### Calculated values of density, mean nearest-neighbour distance and maximum zone-centre phonon frequency without LO shift for crystals of space group Cmmm

The table lists the density, mean nearest-neighbour distance and maximum zone-centre phonon frequency without LO shift of 9 crystals of space group Cmmm, which we calculate with PBEsol in VASP 6.6.1.

| crystal | density (g/cm³) | mean nearest-neighbour distance (Å) | max. phonon at Γ, no LO shift (cm⁻¹) |
|---|---|---|---|
| TaBiO4 | 8.909 | 2.0398 | 760.3 |
| TaPO4 | 8.071 | 1.7662 | 811.8 |
| TaSbO4 | 7.567 | 2.0300 | 719.0 |
| TiNbGe2 | 7.402 | 2.5965 | 288.6 |
| TaAsO4 | 7.366 | 2.0036 | 733.0 |
| ScInN2 | 6.548 | 2.2537 | 570.5 |
| MoSiO4 | 5.597 | 1.8104 | 878.0 |
| VBO4 | 4.272 | 1.7284 | 902.7 |
| LiAlF4 | 3.077 | 1.8280 | 686.6 |

The mean nearest-neighbour distance tends to fall as the maximum zone-centre phonon frequency without LO shift rises: where the maximum zone-centre phonon frequency without LO shift is higher, the mean nearest-neighbour distance is mostly smaller. TaBiO4 and LiAlF4 go against this tendency. The maximum zone-centre phonon frequency without LO shift of TaBiO4 is higher (760.3 cm⁻¹ against 686.6 cm⁻¹), yet its mean nearest-neighbour distance is larger (2.0398 Å against 1.8280 Å).